# Debye temperature, mean nearest-neighbour distance and shear modulus of crystals of space group Imm2

For 9 crystals of space group Imm2, the Debye temperature, mean nearest-neighbour distance and shear modulus were calculated with PBEsol, using VASP, and the results are collected in the following table.

```
crystal     elastic Debye temperature (K)  mean nearest-neighbour distance (Å)  shear modulus (GPa)
Al2GaBi3                            190.4                                 2.74                 21.6
Cd3SeS2                             205.1                                 2.54                 16.8
TaNbBi2                             232.3                                 2.85                 49.4
Al2GaSb2As                          293.5                                 2.53                 32.1
TaNbSb2                             299.7                                 2.77                 63.4
Na3PN2O6                            300.7                                 1.61                 10.4
TaNbAs2                             393.7                                 2.60                 96.2
TaNbP2                              484.0                                 2.51                119.6
B3PN2                              1446.4                                 1.64                251.4
```

The Debye temperature is highest for B3PN2, at 1446.4 K, and lowest for Al2GaBi3, at 190.4 K. Crystals with a higher Debye temperature tend, on the whole, to have a higher shear modulus as well. One departure concerns Na3PN2O6 and TaNbBi2. With a Debye temperature of 300.7 K, Na3PN2O6 exceeds TaNbBi2 (232.3 K), while its shear modulus, at 10.4 GPa, is lower than that of TaNbBi2, at 49.4 GPa. In the series TaNbP2 484.0 K, TaNbAs2 393.7 K, TaNbSb2 299.7 K, TaNbBi2 232.3 K, a single element is replaced by the next one down its group, and the Debye temperature falls at each step.